Table of ionisation energy, mean nearest-neighbour distance and effective electron mass for sheets that contain selenium

The table below collects the ionisation energy, mean nearest-neighbour distance and effective electron mass for 9 sheets that contain selenium. Every value comes from an LDA calculation carried out in GPAW 26.7.0.

\begin{tabular}{lrrrr}
\hline
crystal & form & ionisation energy (eV) & mean nearest-neighbour distance (Å) & electron mass (mₑ) \\
\hline
MnSnP2Se6 & single layer & 4.936 & 2.322 & 1.06 \\
MnSnP2Se4S2 & single layer & 5.012 & 2.235 & 1.21 \\
Cd2SeS & single layer & 5.223 & 2.634 & 0.51 \\
MoSe2 & 2 layers & 5.304 & 2.499 & 0.58 \\
Ga2SeS & 4 layers & 5.777 & 2.385 & 0.39 \\
Sc2Ge2Se5 & single layer & 5.852 & 2.663 & 0.17 \\
Bi3SbSe6 & single layer & 5.898 & 2.822 & 0.10 \\
GaIn3Se3S & single layer & 6.214 & 2.498 & 0.18 \\
Sn2Se3S & single layer & 6.221 & 2.624 & 0.31 \\
\hline
\end{tabular}

Of all entries, Sn2Se3S has the highest ionisation energy, at 6.221 eV, while MnSnP2Se6 has the lowest ionisation energy, at 4.936 eV. The ionisation energies and effective electron masses in the table broadly move in opposite directions, so that a crystal with a higher ionisation energy usually has a smaller effective electron mass. One departure from this trend is Sn2Se3S: its ionisation energy of 6.221 eV is higher than that of Sc2Ge2Se5 (5.852 eV), yet its effective electron mass, 0.31 mₑ, is larger than the 0.17 mₑ of Sc2Ge2Se5.